The maximum atomic spin moment, maximum shift of a host atom and outward shift of the neighbours shown below were computed for 10 phosphorus vacancies in crystals that contain phosphorus using PBEsol in VASP.

```json
[
  {"crystal": "Al2AsP", "crystal structure": "R3m", "defect": "P vacancy, −1% biaxial strain in the (0001) plane, cell of 27 atoms", "max. spin moment of an atom (μB)": 0.05, "max. shift of a host atom (Å)": 0.58, "mean outward shift of neighbours (Å)": -0.23},
  {"crystal": "MgSiP2", "crystal structure": "I-42d", "defect": "P vacancy, cell of 31 atoms", "max. spin moment of an atom (μB)": 0.09, "max. shift of a host atom (Å)": 0.38, "mean outward shift of neighbours (Å)": -0.13},
  {"crystal": "GaPO4", "crystal structure": "I-4", "defect": "P vacancy, cell of 29 atoms", "max. spin moment of an atom (μB)": 0.20, "max. shift of a host atom (Å)": 0.93, "mean outward shift of neighbours (Å)": -0.21},
  {"crystal": "CaFe2AsP", "crystal structure": "I4mm", "defect": "P vacancy, cell of 24 atoms", "max. spin moment of an atom (μB)": 1.62, "max. shift of a host atom (Å)": 0.16, "mean outward shift of neighbours (Å)": -0.15},
  {"crystal": "AlP", "crystal structure": "Imm2", "defect": "P vacancy, −1% biaxial strain in the (110) plane, cell of 31 atoms", "max. spin moment of an atom (μB)": 0.07, "max. shift of a host atom (Å)": 0.32, "mean outward shift of neighbours (Å)": -0.23},
  {"crystal": "B2PN", "crystal structure": "R3m", "defect": "P vacancy, cell of 51 atoms", "max. spin moment of an atom (μB)": 0.34, "max. shift of a host atom (Å)": 0.43, "mean outward shift of neighbours (Å)": -0.25},
  {"crystal": "BP", "crystal structure": "wurtzite", "defect": "P vacancy, cell of 47 atoms", "max. spin moment of an atom (μB)": 0.25, "max. shift of a host atom (Å)": 0.11, "mean outward shift of neighbours (Å)": 0.08},
  {"crystal": "BPO4", "crystal structure": "I-4", "defect": "P vacancy, cell of 29 atoms", "max. spin moment of an atom (μB)": 0.19, "max. shift of a host atom (Å)": 0.31, "mean outward shift of neighbours (Å)": -0.10},
  {"crystal": "LiFeP", "crystal structure": "P4/nmm", "defect": "P vacancy, cell of 23 atoms", "max. spin moment of an atom (μB)": 1.57, "max. shift of a host atom (Å)": 0.13, "mean outward shift of neighbours (Å)": -0.13},
  {"crystal": "KNiPS4", "crystal structure": "P4_2/mnm", "defect": "P vacancy, cell of 27 atoms", "max. spin moment of an atom (μB)": 0.34, "max. shift of a host atom (Å)": 1.67, "mean outward shift of neighbours (Å)": -0.37}
]
```

Crystals with a larger maximum shift of a host atom tend to have a smaller outward shift of the neighbours. Among the departures from this tendency is the P vacancy in GaPO4. Its maximum shift of a host atom of 0.93 Å exceeds the 0.43 Å of the P vacancy in B2PN, whereas its outward shift of the neighbours (-0.21 Å) is larger than the -0.25 Å found for the P vacancy in B2PN. The largest outward shift of the neighbours in the table belongs to the P vacancy in BP (0.08 Å), and the smallest to the P vacancy in KNiPS4 (-0.37 Å).